**Maximum shift of a host atom and outward shift of the neighbours of carbon vacancies**

Below are calculated maximum shift of a host atom and outward shift of the neighbours for 13 carbon vacancies. Method: SevenNet-l3i5, program: SevenNet 0.13.0.

| crystal | crystal structure | defect | max. shift of a host atom (Å) | mean outward shift of neighbours (Å) |
|---|---|---|---|---|
| TiTaC2 | Pmm2 | C vacancy (next to 2 Ta and 4 Ti), cell of 31 atoms | 0.18 | 0.10 |
| Hf4WC5 | R-3m | C vacancy (site 2 of 3), cell of 29 atoms | 0.08 | 0.08 |
| Hf3TiC4 | R-3m | C vacancy (next to 6 Hf), cell of 31 atoms | 0.08 | 0.08 |
| HfTa2C3 | P2/m | C vacancy (site 3 of 4), cell of 23 atoms | 0.09 | 0.06 |
| ZrTa5C6 | P-3m1 | C vacancy (site 1 of 3), cell of 47 atoms | 0.07 | 0.06 |
| WMo4C5 | Amm2 | C vacancy (site 1 of 3), cell of 29 atoms | 0.03 | 0.02 |
| ZrAlWC | P-6m2 | C vacancy, cell of 31 atoms | 0.05 | -0.01 |
| Nb2AlC | P6_3/mmc | C vacancy, cell of 31 atoms | 0.05 | -0.01 |
| Ti3AlC | Pm-3m | C vacancy, cell of 39 atoms | 0.04 | -0.01 |
| GeC | P6_3mc | C vacancy (site 1 of 2), −2% biaxial strain in the (0001) plane, cell of 31 atoms | 0.08 | -0.05 |
| Si7SnC8 | Pm | C vacancy (site 6 of 8), cell of 31 atoms | 0.17 | -0.06 |
| SiC | P6_3mc | C vacancy (site 1 of 2), cell of 71 atoms | 0.07 | -0.07 |
| Si2GeSnC2 | P3m1 | C vacancy (next to 4 Si), cell of 23 atoms | 1.40 | -0.20 |

The C vacancy in TiTaC2 has the largest outward shift of the neighbours in the table at 0.10 Å, and the C vacancy in Si2GeSnC2 the smallest at -0.20 Å. Maximum shift of a host atom and outward shift of the neighbours show no clear connection in this set of crystals. Mean outward shift of the neighbours: -0.11 Å for the 3 crystals that contain silicon, 0.03 Å for all others.